### Data on point defects in crystals that contain sulfur: maximum shift of a host atom and defect formation energy

For 20 point defects in crystals that contain sulfur, the maximum shift of a host atom and defect formation energy given here were obtained from PBE+D3(BJ) calculations carried out with VASP.

| crystal | crystal structure | defect | max. shift of a host atom (Å) | defect formation energy (eV) |
|---|---|---|---|---|
| ScNbSe2S2 | P3m1 | S interstitial, cell of 25 atoms | 1.2 | -1.295 |
| TaPt3Se7S | P3m1 | S-on-Se antisite (site 5 of 7), cell of 36 atoms | 0.3 | -0.584 |
| ZrSeS | P-6m2 | Se-on-S antisite, cell of 24 atoms | 0.2 | 0.356 |
| Ta2WMoS8 | Pmm2 | Mo-on-Ta antisite (site 1 of 2), cell of 24 atoms | 0.0 | 0.414 |
| TiMoSeS3 | P3m1 | Se-on-S antisite (site 2 of 3), cell of 24 atoms | 0.0 | 0.425 |
| NbS2Cl2 | C2/m | S vacancy (site 2 of 2), cell of 29 atoms | 0.9 | 0.848 |
| Bi2Sb2Se3S3 | R3m | Sb-on-S antisite (site 2 of 3), cell of 30 atoms | 0.1 | 1.080 |
| Sb4S4I3Br | Pm | S vacancy (site 1 of 4), cell of 23 atoms | 0.5 | 1.611 |
| PtSnSe3S | P3m1 | S vacancy, cell of 23 atoms | 0.7 | 1.703 |
| NiPS3 | C2/m | P-on-Ni antisite, cell of 30 atoms | 0.1 | 1.727 |
| Bi2Sb2Te3S3 | R3m | S vacancy (site 3 of 3), cell of 29 atoms | 0.2 | 1.846 |
| Ta2PdS6 | C2/m | S vacancy (site 1 of 3), cell of 26 atoms | 0.3 | 2.103 |
| Nb2SeS3 | P-6m2 | S vacancy (site 1 of 3), cell of 35 atoms | 0.5 | 2.675 |
| Al4Se3S | P3m1 | Al vacancy (site 1 of 4), cell of 31 atoms | 1.2 | 2.740 |
| TaNbPdS6 | Cm | S vacancy (site 1 of 6), cell of 26 atoms | 0.2 | 2.747 |
| PtS2 | CdI2 type | Pt interstitial, cell of 28 atoms | 0.4 | 4.088 |
| MoSeS | P-6m2 | S-on-Mo antisite (next to 6 Se), cell of 24 atoms | 0.1 | 5.011 |
| TiSeS | P3m1 | Ti vacancy, cell of 26 atoms | 0.1 | 6.014 |
| Mo2SeS3 | P3m1 | S-on-Mo antisite (next to 6 S), cell of 24 atoms | 0.1 | 6.203 |
| WMoTeS3 | Imm2 | Mo vacancy (site 1 of 2), cell of 23 atoms | 0.1 | 6.564 |

No evident connection between the defect formation energy and the maximum shift of a host atom emerges from these data. Although the defect formation energy of the Al vacancy in Al4Se3S (2.740 eV) is almost equal to that of the S vacancy in TaNbPdS6 (2.747 eV), their maximum shifts of a host atom differ markedly, at 1.2 Å and 0.2 Å. Defect energies are for neutral defects, with the atoms added or removed exchanged with the pure elements.